The band gap, density and mean nearest-neighbour distance of 10 crystals that contain sodium have been calculated with PBEsol, using VASP 6.6.1. The results are collected in the following table.

\begin{tabular}{lrrrr}
\hline
crystal & structure & band gap (eV) & density (g/cm³) & mean nearest-neighbour distance (Å) \\
\hline
Ba6NaLiN2 & P-6m2 & 0.0 & 3.62 & 2.9908 \\
NaCrF4 & Cmmm & 1.2 & 3.29 & 1.9525 \\
Na2CO3 & P6\_3/mcm & 4.2 & 2.70 & 1.6699 \\
NaCaAs & P4/nmm & 1.0 & 2.59 & 2.8655 \\
NaAg2BiTe4 & I-42m & 0.0 & 5.65 & 2.7939 \\
Na6GeS & P-6m2 & 0.0 & 2.00 & 2.9279 \\
Na3AsSe3 & P2\_13 & 2.0 & 3.70 & 2.6600 \\
NaBiS2 & R-3m & 1.4 & 5.24 & 2.8409 \\
NaLaTa2O7 & P4/mmm & 2.2 & 6.47 & 2.1010 \\
NaGaSiGeO6 & C2 & 3.5 & 4.36 & 1.7704 \\
\hline
\end{tabular}

The density ranges from 2.00 g/cm³ for Na6GeS to 6.47 g/cm³ for NaLaTa2O7. No clear relation between the density and the band gap is seen in this table.

It is known that band gaps from PBEsol are usually smaller than those measured.